Crystals of space group Pbca that contain oxygen: volume per atom and lattice parameter c

Below you find the volume per atom and lattice parameter c of 6 crystals of space group Pbca that contain oxygen. None of these values were measured. They were calculated with r2SCAN in VASP. The average atomic mass is given for reference. It follows from the formula of each crystal.

| crystal | volume per atom (Å³) | mean atomic mass (u) | c (Å) |
|---|---|---|---|
| TiO2 | 10.768 | 26.6 | 5.46 |
| GeO2 | 9.706 | 34.9 | 5.30 |
| ZrO2 | 13.373 | 41.1 | 5.78 |
| SnO2 | 12.691 | 50.2 | 5.75 |
| WO3 | 13.709 | 58.0 | 7.66 |
| WO2 | 11.109 | 71.9 | 5.70 |

Which crystal has the largest lattice parameter c? The answer is WO3, with 7.66 Å. The smallest lattice parameter c is found for GeO2, with 5.30 Å. If you list the crystals by volume per atom, they also stand in order of lattice parameter c. Every single crystal fits.